Calculated minimum direct gap, effective electron mass and volume per atom are given here for 9 crystals that contain potassium. The method is WC, and the program is GPAW.

```
crystal          structure  minimum direct gap (eV)  electron mass (mₑ)  volume per atom (Å³)
K2PdBr4             P4/mmm                     1.20                0.78                  33.5
Rb2KScF6             Fm-3m                     6.61                0.52                  18.3
KLuS2                 R-3m                     2.99                0.50                  24.0
K2SnCl6              Fm-3m                     2.40                0.46                  27.8
KZnF3     cubic perovskite                     5.52                0.44                  13.3
KNbO3     cubic perovskite                     2.17                0.38                  12.6
K3BrO                Pm-3m                     0.99                0.36                  27.7
K3Sb                 Fm-3m                     0.86                0.12                  36.9
KSnAs               P6_3mc                     0.46                0.10                  30.9
```

The minimum direct gap ranges from 0.46 eV for KSnAs to 6.61 eV for Rb2KScF6. The table shows a tendency. As the minimum direct gap grows, the effective electron mass mostly grows as well. One exception is KZnF3. Its minimum direct gap of 5.52 eV exceeds the 1.20 eV of K2PdBr4. Its effective electron mass, 0.44 mₑ, is nevertheless smaller than the 0.78 mₑ of K2PdBr4.